For 11 crystals of four elements, the effective electron mass, elastic constant C44, formation energy and elastic constant C12 were calculated with rVV10 using the unnamed plane-wave code. The results are given below.

| crystal | structure | electron mass (mₑ) | C44 (GPa) | formation energy (eV/atom) | C12 (GPa) |
|---|---|---|---|---|---|
| CdPbPF | P4/nmm | 0.3 | 6.48 | −0.8808 | 36.16 |
| Pt4SeS3O4 | P3m1 | 0.6 | 31.40 | −0.4697 | 74.72 |
| GeBi3SbTe7 | P3m1 | 0.1 | 28.75 | −0.1839 | 18.06 |
| WMoTe2Se2 | P-6m2 | 0.5 | 15.17 | −0.2887 | 34.03 |
| TiSnPb2O6 | P4mm | 0.5 | 38.09 | −2.0166 | 101.21 |
| ScSn2SbSe5 | P3m1 | 0.5 | 24.13 | −0.7189 | 27.64 |
| ScGeSb3S7 | P3m1 | 0.3 | 17.39 | −0.7063 | 32.19 |
| Sc2Ge2Se3S2 | P-3m1 | 0.3 | 15.94 | −1.0992 | 29.08 |
| Cr2SiGeSe6 | R3 | 1.3 | 8.02 | −0.3877 | 30.79 |
| NiIClO8 | R3 | 0.7 | 17.58 | −0.1617 | 18.90 |
| Cr2SiGeTe6 | R3 | 0.9 | 9.07 | −0.1136 | 24.31 |

At 38.09 GPa, the elastic constant C44 of TiSnPb2O6 is the highest in the set. That of CdPbPF, 6.48 GPa, is the lowest. In these data, the formation energy gives no clear indication of the elastic constant C44.